The table below lists the band gap, electron affinity and surface energy of 12 films that contain phosphorus, all calculated with LDA in VASP.

\begin{tabular}{lrrrrr}
\hline
crystal & crystal structure & film & band gap (eV) & electron affinity (eV) & surface energy (J/m²) \\
\hline
RuP4(001) & P-1 & 18.5 Å & 0.3 & 4.9 & 1.844 \\
BP(110) & zinc blende & 7.9 Å & 0.4 & 5.4 & 2.376 \\
Ga2AsP(11-20) & R3m & 9.7 Å & 0.7 & 4.6 & 0.877 \\
Al2Ga2As3P(11-20) & R3m & 9.8 Å & 0.7 & 4.7 & 0.886 \\
Ga2SbP(11-20) & R3m & 8.1 Å & 0.8 & 4.3 & 0.640 \\
Ga3SbAsP(100) & Imm2 & 4.0 Å & 0.8 & 4.1 & 0.635 \\
Ga3SbP2(11-20) & P3m1 & 4.0 Å & 1.5 & 3.9 & 0.607 \\
InP(10-10) & wurtzite & 3.6 Å & 1.7 & 3.7 & 0.575 \\
GaAlP2(11-20) & P3m1 & 3.8 Å & 2.0 & 4.1 & 0.821 \\
Ga5AsP2N2(11-20) & R3m & 3.6 Å & 2.1 & 3.7 & 0.469 \\
AlGaPN(11-20) & P3m1 & 3.5 Å & 2.4 & 3.4 & 0.592 \\
GaPO4(110) & C222\_1 & 9.7 Å & 4.0 & 4.4 & 0.959 \\
\hline
\end{tabular}

The data suggest that the surface energy tends to increase with the electron affinity, even if not every crystal follows this. Ga5AsP2N2(11-20) and AlGaPN(11-20) are a case where the tendency fails, since Ga5AsP2N2(11-20) has the larger electron affinity (3.7 eV compared with 3.4 eV) but a surface energy that is lower (0.469 J/m² compared with 0.592 J/m²). Of the crystals in the table, BP(110) has the highest surface energy (2.376 J/m²) and Ga5AsP2N2(11-20) has the lowest surface energy (0.469 J/m²). Taking the 9 crystals that contain gallium on their own gives a mean surface energy of 0.721 J/m², while the rest of the table averages 1.598 J/m².